# Computed maximum shift of a host atom and defect formation energy in point defects in crystals that contain silicon

The table lists the maximum shift of a host atom and defect formation energy of 15 point defects in crystals that contain silicon, calculated with PET-OMAD-S in UPET 0.3.1.

```
crystal      crystal structure                                                                       defect  max. shift of a host atom (Å)  defect formation energy (eV)
Si5Ge3                      Cm                            Ge-on-Si antisite (site 2 of 5), cell of 32 atoms                            0.0                        −0.019
Si2Ge                    P-3m1  Si interstitial, −1.2% biaxial strain in the (0001) plane, cell of 55 atoms                            0.1                         3.260
LaAlSi                  I4_1md                                          Si-on-Al antisite, cell of 30 atoms                            0.1                        −0.248
Nb5Si3                P6_3/mcm                                                 Si vacancy, cell of 31 atoms                            0.1                         2.224
PdPtSiGe                    Pm                         Si vacancy (next to 2 Pd and 4 Pt), cell of 31 atoms                            0.2                         1.615
Ti2SiGe                 P2_1/m                                   Ti vacancy (site 4 of 4), cell of 31 atoms                            0.2                         2.641
TiTa2WSi4                 Pmm2                    Ta vacancy (next to 6 Si, 2 Ta and 4 W), cell of 31 atoms                            0.2                         2.107
SiGeSn                      Pm            Sn-on-Si antisite (next to 2 Ge, 1 Si and 1 Sn), cell of 24 atoms                            0.2                         0.077
Pd2Pt2Si3Ge                 Pm                   Pt vacancy (next to 2 Ge, 4 Pd and 4 Si), cell of 31 atoms                            0.2                         2.216
Si3SnC4                     Cm                            Sn-on-Si antisite (site 1 of 3), cell of 32 atoms                            0.2                         2.419
ZrSi2                     Cmcm                         Si vacancy (next to 2 Si and 6 Zr), cell of 29 atoms                            0.2                         1.283
SrAl2Si2                 P-3m1                                            Sr interstitial, cell of 46 atoms                            0.3                         1.032
Si9GeC4                     Cm                                   Si vacancy (site 5 of 9), cell of 41 atoms                            0.5                         1.577
SiGe7                     Amm2                                   Ge vacancy (site 2 of 5), cell of 31 atoms                            0.8                         2.231
SiGe2Sn                    R3m                         Ge vacancy (next to 3 Si and 1 Sn), cell of 27 atoms                            2.1                         1.321
```

In this table, the maximum shift of a host atom and the defect formation energy show no clear relation to each other. The highest defect formation energy in the table belongs to the Si interstitial in Si2Ge (3.260 eV), the lowest to the Si-on-Al antisite in LaAlSi (−0.248 eV).